**Table of density, mean nearest-neighbour distance and Fermi velocity: crystals that contain molybdenum**

We calculated density, mean nearest-neighbour distance and Fermi velocity for 10 crystals that contain molybdenum with AM05, running VASP. The values follow.

```json
[
  {"crystal": "MoSiC2", "structure": "P-4m2", "density (g/cm³)": 5.310, "mean nearest-neighbour distance (Å)": 1.93, "mean Fermi velocity (×10⁵ m/s)": 3.94},
  {"crystal": "MoC", "structure": "zinc blende", "density (g/cm³)": 7.199, "mean nearest-neighbour distance (Å)": 2.01, "mean Fermi velocity (×10⁵ m/s)": 3.95},
  {"crystal": "TiMo", "structure": "R-3m", "density (g/cm³)": 7.624, "mean nearest-neighbour distance (Å)": 2.66, "mean Fermi velocity (×10⁵ m/s)": 4.26},
  {"crystal": "CrMoN2", "structure": "P-3m1", "density (g/cm³)": 8.288, "mean nearest-neighbour distance (Å)": 2.05, "mean Fermi velocity (×10⁵ m/s)": 4.55},
  {"crystal": "ZrMoN2", "structure": "P4/mmm", "density (g/cm³)": 8.295, "mean nearest-neighbour distance (Å)": 2.20, "mean Fermi velocity (×10⁵ m/s)": 5.32},
  {"crystal": "MoC", "structure": "WC type", "density (g/cm³)": 8.865, "mean nearest-neighbour distance (Å)": 2.18, "mean Fermi velocity (×10⁵ m/s)": 5.82},
  {"crystal": "HfMoC2", "structure": "P-4m2", "density (g/cm³)": 8.969, "mean nearest-neighbour distance (Å)": 2.04, "mean Fermi velocity (×10⁵ m/s)": 3.99},
  {"crystal": "HfMoCN", "structure": "R3m", "density (g/cm³)": 11.553, "mean nearest-neighbour distance (Å)": 2.18, "mean Fermi velocity (×10⁵ m/s)": 5.40},
  {"crystal": "TaMo2", "structure": "CdI2 type", "density (g/cm³)": 12.973, "mean nearest-neighbour distance (Å)": 2.73, "mean Fermi velocity (×10⁵ m/s)": 7.37},
  {"crystal": "WMo", "structure": "CsCl type", "density (g/cm³)": 15.028, "mean nearest-neighbour distance (Å)": 2.72, "mean Fermi velocity (×10⁵ m/s)": 6.07}
]
```

TaMo2 has the highest Fermi velocity in the table, 7.37 ×10⁵ m/s. The lowest belongs to MoSiC2, with 3.94 ×10⁵ m/s. Density and Fermi velocity tend to rise together in this table. HfMoC2 and CrMoN2 go against this tendency. The density of HfMoC2 is 8.969 g/cm³ and that of CrMoN2 is 8.288 g/cm³, but the Fermi velocity of HfMoC2, 3.99 ×10⁵ m/s, is lower than that of CrMoN2, 4.55 ×10⁵ m/s. For MoC (WC type) and HfMoC2 the densities are nearly equal, 8.865 g/cm³ and 8.969 g/cm³, while the Fermi velocities differ clearly, 5.82 ×10⁵ m/s and 3.99 ×10⁵ m/s.